Maximum gap near the Fermi level and maximum atomic spin moment of point defects in crystals that contain gallium

The following table contains maximum gap near the Fermi level and maximum atomic spin moment for 8 point defects in crystals that contain gallium. The values were calculated with SIESTA at the revPBE level. Prior to these calculations, all structures were relaxed using PBE.

```
crystal     crystal structure                                      defect  max. gap near the Fermi level (eV)  max. spin moment of an atom (μB)
ScAlGa2O6                  Cm  Ga vacancy (site 2 of 2), cell of 29 atoms                                2.58                             0.647
Ga2InN3                P6_3mc                  Fe-doped, cell of 36 atoms                                0.47                             3.901
Ga4GeO8                  C2/m                  Zn-doped, cell of 26 atoms                                2.03                             0.181
Sc2AlGaO6                  R3                  Ge-doped, cell of 40 atoms                                2.91                             0.306
Al3GaO6                    R3                  Hg-doped, cell of 40 atoms                                3.34                             0.149
Al2Ga2GeO8                 Cm  Al vacancy (4-fold site), cell of 25 atoms                                2.47                             0.629
GaInS3                     Cm                                    16.7% Ti                                0.88                             0.825
ScGaO3                    R3c                  Hg-doped, cell of 40 atoms                                2.70                             0.113
```

- Where the maximum atomic spin moment is larger, the maximum gap near the Fermi level is, as a rule, smaller.
- Against this trend, the maximum gap near the Fermi level of the Ga vacancy in ScAlGa2O6 (2.58 eV) is larger than that of Zn-doped Ga4GeO8 (2.03 eV), even though the maximum atomic spin moment of the Ga vacancy in ScAlGa2O6 (0.647 μB) is larger than that of Zn-doped Ga4GeO8 (0.181 μB).
- The maximum atomic spin moment ranges from 0.113 μB for Hg-doped ScGaO3 to 3.901 μB for Fe-doped Ga2InN3.